The table lists 9 crystals that contain iron with their shear modulus and elastic constant C33. All values were calculated with MACE-MPA-0 in MACE 0.3.16.

| crystal | structure | shear modulus (GPa) | C33 (GPa) |
|---|---|---|---|
| FeNi2PO6 | R3 | 99.0 | 334 |
| FeCo6Pt | P4/mmm | 91.0 | 257 |
| Fe4Co3Ni | P4/mmm | 87.7 | 253 |
| FeCo2Ni2Pt3 | P4mm | 86.7 | 246 |
| Mn2FeNi4Pt | P4mm | 86.1 | 247 |
| FeCo3Cu3W | P-4m2 | 82.5 | 239 |
| Fe2Ni3Pt | P4/mmm | 78.7 | 283 |
| Ga2Fe3Co3Ni2 | P4mm | 77.1 | 227 |
| FeNiSn2 | P6/mmm | 52.3 | 196 |

The table shows a trend. When the elastic constant C33 is higher, the shear modulus is mostly higher too. FeCo2Ni2Pt3 and Fe2Ni3Pt are a counterexample. With 283 GPa against 246 GPa, Fe2Ni3Pt has the higher elastic constant C33. But its shear modulus is lower: 78.7 GPa, against 86.7 GPa for FeCo2Ni2Pt3. FeNi2PO6 has the highest elastic constant C33 in the table, 334 GPa. FeNiSn2 has the lowest, 196 GPa.